## Crystals of space group I4/mmm, computed formation energy, density and mean nearest-neighbour distance

The table holds calculated formation energy, density and mean nearest-neighbour distance of 19 crystals of space group I4/mmm. Method: PET-OMat-S. Program: UPET. The mean atomic mass follows directly from the formula. It was not calculated.

```
crystal     formation energy (eV/atom)  density (g/cm³)  mean nearest-neighbour distance (Å)  mean atomic mass (u)
AlIn2                            0.136              5.9                                3.120                  85.5
ZnBi2                            0.148              9.8                                3.073                 161.1
BaMg2Ge2                        -0.479              4.4                                2.880                  66.2
NbW4                            -0.036             16.6                                2.763                 165.7
Si2Sn                            0.394              4.9                                2.702                  58.3
Al3W2                            0.081              9.6                                2.673                  89.7
SrAg2Si2                        -0.298              5.8                                2.663                  71.9
FeCo4Pt3                        -0.088             14.0                                2.631                 109.6
ZnFeRuGe                         0.001              9.2                                2.521                  73.7
Fe4Pt                           -0.061             11.0                                2.506                  83.7
CaCo2As2                        -0.598              6.2                                2.495                  61.6
Fe2CoNi                         -0.010              8.4                                2.485                  57.3
FeCo8                            0.014              8.9                                2.459                  58.6
V2Se5                           -0.191              3.3                                2.344                  71.0
Y2Sc3N5                         -1.842              4.9                                2.256                  38.3
Nb2VB3                          -0.484              6.4                                2.212                  44.9
ZrHf2Cr2N5                      -1.239              9.5                                2.095                  62.2
YAl4N5                          -1.119              4.4                                1.983                  26.7
CaN2                            -0.599              2.9                                1.613                  22.7
```

Crystals with a larger mean nearest-neighbour distance mostly have a higher formation energy as well. Compare BaMg2Ge2 and FeCo8. For BaMg2Ge2, the mean nearest-neighbour distance is 2.880 Å, for FeCo8 it is 2.459 Å. So the mean nearest-neighbour distance of BaMg2Ge2 is larger. But the formation energy of BaMg2Ge2, -0.479 eV/atom, is lower than that of FeCo8, 0.014 eV/atom.